### Calculated band gap, mean nearest-neighbour distance, surface energy and electron affinity of films that contain indium

The table lists band gap, mean nearest-neighbour distance, surface energy and electron affinity for 6 films that contain indium. All values were obtained from PBEsol+D3(BJ) calculations in SIESTA.

| crystal | crystal structure | film | band gap (eV) | mean nearest-neighbour distance (Å) | surface energy (J/m²) | electron affinity (eV) |
|---|---|---|---|---|---|---|
| In2O3(0001) | R-3c | 7.2 Å | 1.73 | 2.0824 | 1.506 | 5.52 |
| AlInP2(11-20) | R3m | 8.1 Å | 1.33 | 2.3952 | 1.052 | 4.11 |
| In3SbP2(010) | Imm2 | 19.3 Å | 0.46 | 2.5818 | 0.954 | 4.01 |
| In2S3(11-20) | R-3c | 13.1 Å | 0.42 | 2.5317 | 0.871 | 5.68 |
| AlIn2Sb3(100) | I-4m2 | 4.6 Å | 1.07 | 2.7246 | 0.660 | 3.64 |
| In2PBr(100) | Pmn2_1 | 8.3 Å | 0.30 | 2.6131 | 0.389 | 4.44 |

- The data show a tendency for surface energy to be lower where mean nearest-neighbour distance is larger.
- An exception is In3SbP2(010), whose mean nearest-neighbour distance of 2.5818 Å exceeds that of In2S3(11-20) (2.5317 Å), yet whose surface energy (0.954 J/m²) is higher than that of In2S3(11-20) (0.871 J/m²).
- Surface energies range from 0.389 J/m² for In2PBr(100) to 1.506 J/m² for In2O3(0001).